For 12 films with (001) faces, the work function, surface energy and density of states near the Fermi level were calculated with PBEsol in VASP. The values are collected in the following table.

| crystal | crystal structure | film | work function (eV) | surface energy (J/m²) | DOS within 0.2 eV of the Fermi level (states/eV per atom) |
|---|---|---|---|---|---|
| Al2Cu(001) | Immm | 12.4 Å | 4.031 | 1.13 | 0.32 |
| LaS(001) | rock salt | 14.5 Å | 2.318 | 0.66 | 0.44 |
| CuAsS(001) | Pnma | 8.0 Å | 4.906 | 1.08 | 0.52 |
| HfNi(001) | Cmcm | 12.0 Å | 4.120 | 2.25 | 0.77 |
| Pd4S(001) | P-42_1c | 5.5 Å | 5.163 | 1.29 | 0.81 |
| MnCoSi(001) | Pnma | 6.8 Å | 4.367 | 2.68 | 0.87 |
| BaPb(001) | Cmcm | 9.6 Å | 2.983 | 0.55 | 0.94 |
| Mo(001) | bcc | 9.4 Å | 3.957 | 3.51 | 0.96 |
| TiW(001) | P2_1/m | 10.3 Å | 3.491 | 2.52 | 1.40 |
| Ni2Pt(001) | Immm | 7.7 Å | 4.660 | 2.32 | 1.73 |
| Ni(001) | fcc | 6.9 Å | 5.036 | 2.63 | 1.79 |
| Ni3Ru(001) | Pmmn | 8.6 Å | 5.008 | 2.82 | 2.08 |

The density of states near the Fermi level ranges from 0.32 states/eV per atom for Al2Cu(001) to 2.08 states/eV per atom for Ni3Ru(001). A crystal with a higher surface energy usually also has a higher density of states near the Fermi level, with some exceptions. The trend does not hold for Al2Cu(001) and BaPb(001). Although the surface energy of Al2Cu(001) is higher, at 1.13 J/m² compared with 0.55 J/m², its density of states near the Fermi level is lower: 0.32 states/eV per atom against 0.94 states/eV per atom. MnCoSi(001) and Ni(001) differ little in surface energy (2.68 J/m² and 2.63 J/m²) but markedly in density of states near the Fermi level (0.87 states/eV per atom and 1.79 states/eV per atom). Averaged over the 4 crystals that contain nickel, the density of states near the Fermi level is 1.59 states/eV per atom. For the remaining crystals the mean is 0.78 states/eV per atom.